**Current results on volume per atom and effective hole mass for crystals that contain bismuth**

Below are the volume per atom and effective hole mass for 18 crystals that contain bismuth. I obtained every value from LDA calculations run in CP2K.

```
crystal	structure	volume per atom (Å³)	hole mass (mₑ)
CuBiAsCl	P3m1	25.9	0.8
AlBi3O6	R3	13.9	1.5
Al4BiSb3	Pmm2	28.9	0.2
Bi2Te2S	R3m	29.8	0.1
Bi2PICl2	Pmn2_1	29.5	0.8
NaBiO3	R3c	13.0	5.1
ScBi2SbTe6	R3m	31.5	0.1
BiSCl	Pnma	24.3	0.6
Y3BiSe2O4	Amm2	16.9	0.6
Bi2Se3	Pnma	27.2	0.5
TiCoBi	half-Heusler	17.2	0.7
Bi4Te3S3	Cm	28.5	0.3
ScBiTeSe2	R3m	26.5	0.4
LaAl2BiO6	P4/nbm	10.5	1.0
Ga2InBiO6	P-3m1	12.3	1.9
Bi2SeO2	I4/mmm	18.1	0.4
ScBi2SbS6	R3m	22.9	0.3
RbBiS2	R-3m	27.3	0.7
```

I see a general tendency for a larger effective hole mass to go with a smaller volume per atom. The trend fails for Bi2PICl2 and ScBi2SbS6. Bi2PICl2 leads in effective hole mass, 0.8 mₑ to 0.3 mₑ, and yet its volume per atom of 29.5 Å³ is larger than the 22.9 Å³ of ScBi2SbS6. For the 6 entries that contain oxygen, I get a mean effective hole mass of 1.8 mₑ. The other crystals give a mean of 0.5 mₑ.

I expect the volumes to be slightly too small, as is usual for LDA, and the densities correspondingly slightly too high. These results do not establish that all of the crystals can be made. Some of them exist so far only on paper.